Gathered in the table are 12 crystals that contain manganese, together with their density, volume per atom and net spin moment per atom as calculated with Quantum ESPRESSO 7.5 using PBE. Only the mean atomic mass is independent of the calculations, being determined by the formula alone.

```
crystal            density (g/cm³)  mean atomic mass (u)  volume per atom (Å³)  net moment per atom (μB)
MnNiPdPt (Pmmm)              12.41                   104                13.887                     1.207
Mn3IrN (Pm-3m)               10.37                    74                11.880                     1.794
MnAlInNi (P4/mmm)             7.26                    64                14.604                     0.671
NbMnP2 (P-3m1)                6.02                    52                14.461                     0.505
MnAgO2 (P6_3/mmc)             6.36                    49                12.717                     0.997
YMnS3 (P6_3/mmc)              3.59                    48                22.174                     0.800
MnWF6 (R-3)                   4.44                    44                16.484                     0.375
Mn2ZnAl4Ni (Pmmm)             5.31                    43                13.367                     0.572
Mn3CoSi4 (R3)                 6.16                    42                11.323                     0.226
MnO2 (P4_2nm)                 5.11                    29                 9.422                     0.000
LiMnAsO4 (I-4)                3.36                    29                14.171                     0.714
VMn3O8 (Pmmm)                 4.97                    29                 9.563                     0.307
```

Of the crystals in the table, Mn3IrN has the largest net spin moment per atom, at 1.794 μB, while MnO2 has the smallest, at 0.000 μB. The data suggest that the mean atomic mass is generally higher in crystals whose net spin moment per atom is larger. One departure from the trend concerns LiMnAsO4 and MnWF6. Although the net spin moment per atom of LiMnAsO4 is larger, at 0.714 μB compared with 0.375 μB, its mean atomic mass is lower, 29 u against 44 u.